The band gaps of 10 crystals of space group P4mm were computed at the rSCAN level with Quantum ESPRESSO. The table below gives the results. Before these calculations, the structures were relaxed with r2SCAN. Unlike the other columns, the mean atomic mass came from the formula rather than from the calculations.

| crystal | band gap (eV) | mean atomic mass (u) |
|---|---|---|
| TaAlNiRu | 0.00 | 91.9 |
| NbAlNiRu | 0.00 | 69.9 |
| Ta2NbRu4W | 0.00 | 130.4 |
| TiAlNiRu | 0.00 | 58.7 |
| KNbO3 | 2.00 | 36.0 |
| CsNbO3 | 2.05 | 54.8 |
| RbNbO3 | 2.09 | 45.3 |
| NaNbO3 | 2.18 | 32.8 |
| LiNbO3 | 2.43 | 29.6 |
| Ba2HfTiO6 | 2.92 | 59.7 |

The series LiNbO3 2.43 eV, NaNbO3 2.18 eV, KNbO3 2.00 eV, RbNbO3 2.09 eV, CsNbO3 2.05 eV differed in one element only, taken down a group, yet the band gap went up at some steps and down at others. The band gap mostly fell as the mean atomic mass rose across the table. Ba2HfTiO6 and KNbO3 went against this tendency. Ba2HfTiO6 had the higher mean atomic mass (59.7 u against 36.0 u), yet its band gap (2.92 eV) was larger than that of KNbO3 (2.00 eV). The 6 crystals that contain oxygen had a mean band gap of 2.28 eV. The others had a mean of 0.00 eV.